Band gap and surface energy for films that contain sodium

Calculated values of band gap and surface energy follow for 15 films that contain sodium. Method: PBEsol. Program: VASP.

\begin{tabular}{lrrrr}
\hline
crystal & crystal structure & film & band gap (eV) & surface energy (J/m²) \\
\hline
Na3Bi(110) & Fm-3m & 10.8 Å & 0.0 & 0.36 \\
NaPd3(100) & I4/mmm & 5.9 Å & 0.0 & 1.04 \\
NaScCdHg(110) & P4mm & 9.8 Å & 0.0 & 0.80 \\
NaSn2(100) & Fmmm & 11.6 Å & 0.0 & 0.32 \\
Na2MnN2(11-20) & P-3m1 & 4.5 Å & 0.0 & 0.20 \\
NaMo3Se3(0001) & P6\_3/m & 6.7 Å & 0.0 & 1.08 \\
NaLiS2(010) & C2/m & 6.9 Å & 0.9 & 0.47 \\
NaBiTe2(11-20) & R3m & 7.9 Å & 1.0 & 0.18 \\
NaGdSeS(11-20) & R3m & 4.1 Å & 1.9 & 0.66 \\
Na2PbO2(010) & P2\_12\_12\_1 & 10.1 Å & 2.2 & 0.73 \\
Na3SbS4(001) & I-43m & 7.1 Å & 2.2 & 0.25 \\
NaYbS2(11-20) & R-3m & 7.7 Å & 2.5 & 0.89 \\
NaLuS2(11-20) & R-3m & 3.9 Å & 3.0 & 0.72 \\
NaC(110) & I4\_1/acd & 7.1 Å & 3.3 & 0.47 \\
NaLiCl2(11-20) & R-3m & 9.4 Å & 4.7 & 0.33 \\
\hline
\end{tabular}

NaMo3Se3(0001) has the highest surface energy in the table, at 1.08 J/m², and NaBiTe2(11-20) the lowest, at 0.18 J/m². In this set, the surface energy does not follow the band gap in any clear way.